### Crystals of space group P3m1: computed Poisson's ratio, elastic constant C44 and minimum optical phonon frequency

Using the unnamed code at the r2SCAN level, we obtain the Poisson's ratio, elastic constant C44 and minimum optical phonon frequency of 9 crystals of space group P3m1, listed in the table.

<table>
<tr><th>crystal</th><th>Poisson's ratio</th><th>C44 (GPa)</th><th>min. optical phonon at Γ (cm⁻¹)</th></tr>
<tr><td>Si4GeSn</td><td>0.215</td><td>49.33</td><td>64.1</td></tr>
<tr><td>HfTa3Al2C2</td><td>0.223</td><td>152.52</td><td>63.3</td></tr>
<tr><td>Al3CoAg</td><td>0.246</td><td>76.48</td><td>147.8</td></tr>
<tr><td>AlGa3In2Sb6</td><td>0.259</td><td>23.04</td><td>26.6</td></tr>
<tr><td>Al3GaIn2As6</td><td>0.266</td><td>30.68</td><td>34.7</td></tr>
<tr><td>TiAl2Rh</td><td>0.292</td><td>66.50</td><td>92.0</td></tr>
<tr><td>TiTaMo</td><td>0.344</td><td>90.23</td><td>162.2</td></tr>
<tr><td>MgHgTeSe</td><td>0.347</td><td>11.87</td><td>32.6</td></tr>
<tr><td>InAuPdSn</td><td>0.402</td><td>44.36</td><td>78.0</td></tr>
</table>

The elastic constant C44 spans from 11.87 GPa for MgHgTeSe to 152.52 GPa for HfTa3Al2C2. The minimum optical phonon frequency and the elastic constant C44 tend to move together: where the minimum optical phonon frequency is higher, the elastic constant C44 is usually higher too.

A comparison of TiAl2Rh and HfTa3Al2C2 runs against this tendency. TiAl2Rh has the higher minimum optical phonon frequency of the two (92.0 cm⁻¹ against 63.3 cm⁻¹), while its elastic constant C44 (66.50 GPa) is lower than that of HfTa3Al2C2 (152.52 GPa). The minimum optical phonon frequency barely separates Si4GeSn (64.1 cm⁻¹) from HfTa3Al2C2 (63.3 cm⁻¹), while the elastic constant C44 does: 49.33 GPa against 152.52 GPa. Averaging over the 3 crystals that contain indium, we obtain an elastic constant C44 of 32.69 GPa. The remaining crystals average 74.49 GPa.

These results say nothing about whether all the crystals can be made. Some of them have never left the page.